For 11 crystals of space group I4/mmm we calculated the mean nearest-neighbour distance and Fermi velocity with AM05, using VASP. The results are collected in the table below. The mean atomic mass is not a calculated quantity but follows directly from the chemical formula.

```
crystal,mean nearest-neighbour distance (Å),mean atomic mass (u),mean Fermi velocity (×10⁵ m/s)
Sn,3.2490,118.7,15.39
AgAu2,2.8079,167.3,11.90
AlAu2,2.7191,140.3,11.55
MnAu2,2.7321,149.6,7.92
NiSi2,2.3185,38.3,6.33
AlRe2,2.6204,133.1,4.90
V2In,2.6048,72.2,3.41
V2Al,2.5473,43.0,2.81
V2Ga,2.5511,57.2,2.67
AuPd3,2.7704,129.1,2.47
VAl3,2.6433,33.0,2.20
```

Sn shows the largest mean nearest-neighbour distance (3.2490 Å) and NiSi2 the smallest (2.3185 Å). Broadly speaking, the mean atomic mass follows the mean nearest-neighbour distance: where one is larger, the other is usually higher. Sn and AlAu2 depart from this pattern: with 3.2490 Å against 2.7191 Å, Sn has the larger mean nearest-neighbour distance, yet its mean atomic mass of 118.7 u is lower than the 140.3 u found for AlAu2. The same holds for VAl3 relative to V2Ga. Although the mean nearest-neighbour distance of VAl3 (2.6433 Å) is larger than that of V2Ga (2.5511 Å), the mean atomic mass of VAl3 (33.0 u) is lower than that of V2Ga (57.2 u). In the series V2Al 2.5473 Å, V2Ga 2.5511 Å, V2In 2.6048 Å, in which a single element is replaced by the next one down its group, the mean nearest-neighbour distance increases at each step.